The table below holds the work function and surface energy of 12 films with (10-11) faces, obtained from PBEsol calculations performed in Quantum ESPRESSO.

```json
[
  {"crystal": "Ba2N(10-11)", "crystal structure": "R-3m", "film": "16.8 Å", "work function (eV)": 2.103, "surface energy (J/m²)": 0.3},
  {"crystal": "LaAu2(10-11)", "crystal structure": "P6/mmm", "film": "5.4 Å", "work function (eV)": 3.419, "surface energy (J/m²)": 0.9},
  {"crystal": "CaSi2(10-11)", "crystal structure": "R-3m", "film": "19.4 Å", "work function (eV)": 3.899, "surface energy (J/m²)": 1.0},
  {"crystal": "Zr(10-11)", "crystal structure": "hcp", "film": "12.1 Å", "work function (eV)": 3.942, "surface energy (J/m²)": 1.7},
  {"crystal": "Mo2N(10-11)", "crystal structure": "R-3m", "film": "7.4 Å", "work function (eV)": 4.038, "surface energy (J/m²)": 2.6},
  {"crystal": "Al4Ag(10-11)", "crystal structure": "R-3m", "film": "10.0 Å", "work function (eV)": 4.269, "surface energy (J/m²)": 1.0},
  {"crystal": "Al3Ni2(10-11)", "crystal structure": "R-3m", "film": "4.7 Å", "work function (eV)": 4.378, "surface energy (J/m²)": 1.7},
  {"crystal": "GeSb2Te2Se2(10-11)", "crystal structure": "R-3m", "film": "7.1 Å", "work function (eV)": 4.557, "surface energy (J/m²)": 0.3},
  {"crystal": "FeNi(10-11)", "crystal structure": "R-3m", "film": "8.5 Å", "work function (eV)": 4.740, "surface energy (J/m²)": 2.6},
  {"crystal": "Hf3Sb2S3(10-11)", "crystal structure": "P-62m", "film": "10.0 Å", "work function (eV)": 5.114, "surface energy (J/m²)": 0.6},
  {"crystal": "Rh(10-11)", "crystal structure": "hcp", "film": "10.3 Å", "work function (eV)": 5.219, "surface energy (J/m²)": 2.5},
  {"crystal": "Te(10-11)", "crystal structure": "P3_121", "film": "14.8 Å", "work function (eV)": 5.229, "surface energy (J/m²)": 0.6}
]
```

Among these crystals, the work function of Te(10-11) is largest, at 5.229 eV. That of Ba2N(10-11) is smallest, at 2.103 eV. Across these crystals, the work function does not follow the surface energy in any evident way.